**Calculated maximum gap near the Fermi level and maximum atomic spin moment of point defects in crystals that contain sulfur**

The following table gathers calculated values of the maximum gap near the Fermi level and maximum atomic spin moment for 6 point defects in crystals that contain sulfur. All of them come from rVV10 calculations carried out in VASP.

| crystal | crystal structure | defect | max. gap near the Fermi level (eV) | max. spin moment of an atom (μB) |
|---|---|---|---|---|
| ZrS3 | P2_1/m | 12.5% V, +2% biaxial strain in the (001) plane | 0.825 | 1.095 |
| S | P3_2 | close pair of Co dopants, cell of 27 atoms | 0.391 | 1.564 |
| GeSnS3 | P2_1/c | Bi-doped, cell of 40 atoms | 0.523 | 0.296 |
| MnSbS3 | R-3 | S vacancy, cell of 29 atoms | 0.211 | 3.274 |
| CdPbSeS | R3m | Pb vacancy, cell of 27 atoms | 1.153 | 0.004 |
| NiPS3 | C2/m | S vacancy (site 1 of 2), cell of 29 atoms | 0.244 | 1.137 |

In this set, no crystal exceeds the Pb vacancy in CdPbSeS in maximum gap near the Fermi level (1.153 eV), and none falls below the S vacancy in MnSbS3 (0.211 eV). Crystals with a larger maximum gap near the Fermi level mostly show a smaller maximum atomic spin moment, even if a few do not follow this pattern. A counterexample is provided by ZrS3 with 12.5% V and Bi-doped GeSnS3. With a maximum gap near the Fermi level of 0.825 eV, ZrS3 with 12.5% V lies above Bi-doped GeSnS3 at 0.523 eV, but its maximum atomic spin moment, at 1.095 μB, is larger than the 0.296 μB found for Bi-doped GeSnS3.